The table gives calculated density, net spin moment per atom, shear modulus and volume per atom for 11 crystals that contain chromium. The calculations were done in the unnamed plane-wave code at the r2SCAN level.

| crystal | structure | density (g/cm³) | net moment per atom (μB) | shear modulus (GPa) | volume per atom (Å³) |
|---|---|---|---|---|---|
| Li3CrS4 | P-43m | 1.630 | 0.125 | 5.79 | 25.6 |
| CrPd4 | I4/m | 10.695 | 0.706 | 45.60 | 14.8 |
| TiCrSiC3 | P3m1 | 3.932 | 0.333 | 44.43 | 11.5 |
| MgCr2O4 | I4_1/amd | 4.416 | 0.000 | 75.48 | 10.3 |
| Cr2Pd3Pt5 | Pm | 15.559 | 0.617 | 63.48 | 14.9 |
| CrMoC2 | P4/mmm | 7.302 | 0.505 | 179.00 | 9.8 |
| Rb3Cr2Cl9 | P6_3/mmc | 2.970 | 0.429 | 7.47 | 27.1 |
| CrReO4 | P-43m | 5.991 | 0.833 | 15.04 | 14.0 |
| KCrS2 | R-3m | 3.156 | 0.750 | 39.29 | 20.4 |
| ZnCr2O4 | I4_1/amd | 5.389 | 0.000 | 77.58 | 10.3 |
| CrN | I4/mmm | 6.123 | 0.000 | 192.73 | 8.9 |

Looking at the shear modulus, the two ends are CrN (192.73 GPa) and Li3CrS4 (5.79 GPa). When we compare the volume per atom with the shear modulus, we see that a larger volume per atom usually comes with a lower shear modulus. This does not hold for Cr2Pd3Pt5 and TiCrSiC3, though: the volume per atom of Cr2Pd3Pt5 is larger (14.9 Å³ compared with 11.5 Å³), yet its shear modulus is higher than that of TiCrSiC3 (63.48 GPa compared with 44.43 GPa).